Calculated lattice parameter b and Poisson's ratio of crystals of space group Ibam

Here we turn to 7 crystals of space group Ibam, whose lattice parameter b and Poisson's ratio were calculated with PET-OMat-S. All calculations were made in UPET, and the table below sets out the results.

| crystal | b (Å) | Poisson's ratio |
|---|---|---|
| Lu2Ru3Si5 | 12.127 | 0.2842 |
| Lu2Fe3Si5 | 11.688 | 0.2360 |
| Ta8Ni3Pt | 9.857 | 0.3336 |
| K2NaAlP2 | 14.714 | 0.2220 |
| K2NaAlAs2 | 15.116 | 0.2241 |
| Li3FeN2 | 9.601 | 0.2142 |
| Sr2Au3PdGe4 | 12.862 | 0.3511 |

The Poisson's ratio and the lattice parameter b do not appear to be related in any clear way for these crystals.